# Nitrogen vacancies: density of states near the Fermi level, outward shift of the neighbours, maximum shift of a host atom and defect formation energy

Using VASP with PBEsol, the density of states near the Fermi level, outward shift of the neighbours, maximum shift of a host atom and defect formation energy were calculated for 17 nitrogen vacancies, and the results are collected below.

```
crystal,crystal structure,defect,DOS within 0.4 eV of the Fermi level (states/eV per atom),mean outward shift of neighbours (Å),max. shift of a host atom (Å),defect formation energy (eV)
TaNb2N3,P-6m2,"N vacancy (next to 6 Nb), +1.5% biaxial strain in the (0001) plane, cell of 23 atoms",0.339,0.017,0.017,4.949
Nb3CN2,P-6m2,"N vacancy, cell of 23 atoms",0.362,0.023,0.024,4.139
TaNbN2,P-6m2,"N vacancy, cell of 35 atoms",0.269,-0.008,0.044,3.061
ZrHfN2,I4_1/amd,"N vacancy, cell of 31 atoms",0.317,0.029,0.047,3.527
Zr3Hf3CN5,P2/m,"N vacancy (site 3 of 3), cell of 23 atoms",0.300,0.043,0.052,3.368
Hf5CN4,I4/m,"N vacancy, cell of 29 atoms",0.287,0.053,0.067,3.729
Hf2TiN3,I4/mmm,"N vacancy (next to 5 Hf and 1 Ti), cell of 29 atoms",0.372,0.042,0.072,3.680
Al3Ga3PN5,P3m1,"N vacancy (site 5 of 5), cell of 35 atoms",0.161,-0.083,0.094,3.385
HfTi3C2N2,Pmmm,"N vacancy (next to 2 Hf and 4 Ti), cell of 31 atoms",0.282,0.086,0.102,2.948
TaN,P-62m,"N vacancy, cell of 35 atoms",0.190,-0.023,0.106,0.952
Ti2CN,P4/mmm,"N vacancy, +1% biaxial strain in the (001) plane, cell of 31 atoms",0.301,0.109,0.109,2.959
ZrTi2N3,P2/m,"N vacancy (site 1 of 4), cell of 23 atoms",0.413,0.061,0.110,3.093
Ta5NbC3N3,Imm2,"N vacancy (next to 5 Ta), cell of 35 atoms",0.332,0.008,0.112,2.852
YSc5N6,P-3m1,"N vacancy (site 2 of 3), cell of 35 atoms",0.140,0.113,0.114,3.236
ZrWN2,P-6m2,"N vacancy (next to 3 W and 2 Zr), cell of 31 atoms",0.411,0.057,0.138,1.712
TiTa2N3,I4/mmm,"N vacancy (next to 5 Ta and 1 Ti), cell of 29 atoms",0.383,-0.121,0.174,1.223
Sc2InBiN4,P4/mmm,"N vacancy (next to 2 In and 4 Sc), cell of 31 atoms",0.241,0.048,0.249,2.488
```

The outward shift of the neighbours and the maximum shift of a host atom of these crystals do not appear to be related in any systematic way. Separating the table into the 5 crystals that contain tantalum and the rest gives mean values of outward shift of the neighbours of −0.025 Å and 0.048 Å, respectively. Each defect is taken to be neutral, and the reference for exchanged atoms is the pure elements.